Screening of crystals that contain gallium by bulk modulus, minimum optical phonon frequency and Poisson's ratio

This table brings together the bulk modulus, minimum optical phonon frequency and Poisson's ratio of 12 crystals that contain gallium. The numbers come from calculations with MACE-MPA-0 in MACE 0.3.16.

| crystal | bulk modulus (GPa) | min. optical phonon at Γ (cm⁻¹) | Poisson's ratio |
|---|---|---|---|
| Al2GaInSe6 (Cm) | 20.9 | 37 | 0.24 |
| GaIn3Sb4 (R3m) | 42.5 | 29 | 0.31 |
| AlGaBi2 (Cm) | 44.3 | 34 | 0.33 |
| Ga6Bi5Sb (Pmm2) | 45.2 | 30 | 0.32 |
| ScGaAg2S4 (I-42m) | 54.7 | 52 | 0.39 |
| GaIn5As5P (Cm) | 55.3 | 47 | 0.31 |
| AlGa4SbAs4 (Cm) | 59.9 | 50 | 0.29 |
| Ga2Pt (antifluorite) | 89.6 | 146 | 0.41 |
| Ga2BP3 (P3m1) | 89.9 | 74 | 0.29 |
| AlGaS3 (R32) | 91.1 | 76 | 0.34 |
| AlGaInN3 (Cm) | 161.0 | 129 | 0.27 |
| ScGa3B4O12 (R32) | 173.1 | 54 | 0.33 |

As a rule, though not without exceptions, a crystal with a higher minimum optical phonon frequency in this table also has a higher bulk modulus. An exception to this trend shows up with Ga2Pt and ScGa3B4O12. Although Ga2Pt has the higher minimum optical phonon frequency of the two (146 cm⁻¹ against 54 cm⁻¹), its bulk modulus is lower, at 89.6 GPa against 173.1 GPa. The highest bulk modulus belongs to ScGa3B4O12 and the lowest bulk modulus to Al2GaInSe6, with 173.1 GPa and 20.9 GPa respectively.